# Surface energy, work function and mean nearest-neighbour distance for films with (100) faces

Calculations with PBE in GPAW provided the surface energy, work function and mean nearest-neighbour distance for the 11 films with (100) faces in the following table.

| crystal | crystal structure | film | surface energy (J/m²) | work function (eV) | mean nearest-neighbour distance (Å) |
|---|---|---|---|---|---|
| TaTe4(100) | P4/mcc | 13.3 Å | 0.10 | 4.8 | 2.8960 |
| Sn(100) | I4_1/amd | 8.9 Å | 0.39 | 4.1 | 3.0487 |
| Li2Ag5(100) | C2/m | 4.9 Å | 0.74 | 4.1 | 2.8213 |
| LaPd2Ge2(100) | I4/mmm | 8.8 Å | 1.11 | 4.0 | 2.6366 |
| NiPdSiGe(100) | Pmn2_1 | 3.4 Å | 1.15 | 4.7 | 2.2743 |
| RuTe2(100) | Pnnm | 8.0 Å | 1.30 | 4.6 | 2.5754 |
| IrO2(100) | rutile | 11.4 Å | 1.94 | 6.1 | 1.9663 |
| Zr3Ga2(100) | P4/mbm | 7.4 Å | 1.97 | 3.7 | 2.7486 |
| MoSiGe(100) | I4mm | 4.9 Å | 2.10 | 4.8 | 2.5019 |
| HfCo2Si2(100) | I4/mmm | 3.7 Å | 2.31 | 4.7 | 2.3264 |
| TaNbC2(100) | C2/m | 15.9 Å | 3.19 | 3.9 | 2.1847 |

There is a tendency for the mean nearest-neighbour distance to be smaller where the surface energy is higher. One case against the tendency: Zr3Ga2(100), with a higher surface energy than NiPdSiGe(100) (1.97 J/m² against 1.15 J/m²), has a mean nearest-neighbour distance of 2.7486 Å, which is larger than the 2.2743 Å of NiPdSiGe(100). A close match in surface energy does not mean a close match in mean nearest-neighbour distance: IrO2(100) and Zr3Ga2(100) have 1.94 J/m² and 1.97 J/m², but 1.9663 Å and 2.7486 Å.